To get a feel for how such data can be read, we start from a table of 12 crystals that contain tellurium. Their effective electron mass and minimum direct gap were calculated with r2SCAN in VASP. The geometry of each crystal was taken from a previous relaxation, which used PBE as its method. The mean atomic mass in the table is not a result of the calculations. It follows directly from the chemical formula.

```
crystal,electron mass (mₑ),mean atomic mass (u),minimum direct gap (eV)
CdPbTe2 (R3m),0.505,144,1.42
CdPb4Te2Se3 (Cm),0.201,143,0.96
Sc2PbTe4 (Pnma),0.512,115,1.04
Ge2Sn2Te3Se (Cm),0.200,106,0.59
Ba2TeO (R-3m),0.449,105,1.88
Ge2SnTe2Se (P3m1),0.249,100,0.66
NaMn2InTe4 (I-42m),0.733,95,2.05
GeSnTeS (Cm),0.209,88,0.57
Mg3PbTe2Se2 (R3m),0.258,87,1.87
AlBiTeO2 (I4mm),0.285,79,1.90
K5NaTe3 (P-62m),0.279,67,1.55
MoTe2O9 (P-3m1),0.254,41,0.96
```

Of all the crystals listed, NaMn2InTe4 has the largest effective electron mass (0.733 mₑ) and Ge2Sn2Te3Se the smallest (0.200 mₑ). As a rule of thumb for this table, a larger minimum direct gap mostly comes with a larger effective electron mass, even if not every pair of crystals follows it. An exception can be found in Mg3PbTe2Se2 and Sc2PbTe4. With 1.87 eV, Mg3PbTe2Se2 has a larger minimum direct gap than Sc2PbTe4 with 1.04 eV, yet its effective electron mass (0.258 mₑ) is smaller than the effective electron mass of Sc2PbTe4 (0.512 mₑ).